Table of calculated net spin moment per atom, volume per atom and formation energy: crystals that contain fluorine

The values in this table come from PBE+U calculations in VASP 6.6.1 and cover the net spin moment per atom, volume per atom and formation energy of 12 crystals that contain fluorine. The formula alone fixes the mean atomic mass, so this column is not a calculated result.

| crystal | structure | net moment per atom (μB) | mean atomic mass (u) | volume per atom (Å³) | formation energy (eV/atom) |
|---|---|---|---|---|---|
| CsZrMnF7 | Cmcm | 0.500 | 41.21 | 16.45 | -3.617 |
| Li2VCdF7 | Imma | 0.182 | 28.20 | 12.99 | -2.929 |
| KNaFe2F7 | Imm2 | 0.091 | 27.89 | 14.34 | -2.837 |
| K2MnCuF6 | P4mm | 0.000 | 31.07 | 14.53 | -2.705 |
| CsZn3FeF9 | P-6c2 | 0.286 | 39.71 | 19.75 | -2.644 |
| ZnCdFeF6 | Cc | 0.444 | 38.62 | 13.63 | -2.549 |
| Rb2NiF5 | Cmcm | 0.125 | 40.58 | 18.16 | -2.524 |
| MnTlNiF6 | Imma | 0.222 | 48.00 | 15.72 | -2.496 |
| MnTl2F4 | P4_122 | 0.714 | 77.10 | 20.70 | -2.400 |
| Co3As4O6F6 | I-43m | 0.158 | 36.13 | 14.17 | -1.936 |
| MnPb2O3F | P4/nmm | 0.571 | 76.62 | 14.96 | -1.865 |
| Co3AsO4F3 | R3 | 0.000 | 33.88 | 16.48 | -1.776 |

Crystals with a larger net spin moment per atom mostly have a higher mean atomic mass as well. Li2VCdF7 departs from this tendency: its net spin moment per atom is larger than that of Rb2NiF5 (0.182 μB against 0.125 μB), yet its mean atomic mass is lower (28.20 u against 40.58 u). The 5 crystals that contain manganese have a mean net spin moment per atom of 0.401 μB, the others a mean of 0.184 μB. Some of the crystals here exist only on paper, and calculations like these do not tell which of them can be made.